Computed Poisson's ratio, shear modulus and longitudinal speed of sound across crystals that contain germanium

The table below lists the Poisson's ratio, shear modulus and longitudinal speed of sound of 7 crystals that contain germanium, all calculated with AM05 in SIESTA 5.4.2.

```
crystal                Poisson's ratio  shear modulus (GPa)  longitudinal speed of sound (km/s)
Ba6GeSnO2 (Fm-3m)                0.224                27.57                                3.74
Ba3GeO (Pm-3m)                   0.229                26.87                                3.76
GeSn2S3 (P-3m1)                  0.248                37.44                                4.74
LiAlGe (half-Heusler)            0.159                53.39                                6.32
MgGeN2 (R3m)                     0.282                64.49                                7.09
GeO2 (rutile)                    0.275               111.00                                7.73
SiGeO4 (F-43m)                   0.363                36.90                                8.54
```

- SiGeO4 has the highest Poisson's ratio in the table at 0.363, while LiAlGe has the lowest at 0.159.
- There is a general tendency for the Poisson's ratio to be higher where the longitudinal speed of sound is higher, with some exceptions.
- One pair that goes against the trend is LiAlGe and Ba3GeO. The longitudinal speed of sound is 6.32 km/s for LiAlGe and 3.76 km/s for Ba3GeO, while the Poisson's ratio is 0.159 and 0.229, so the Poisson's ratio of LiAlGe is lower despite its higher longitudinal speed of sound.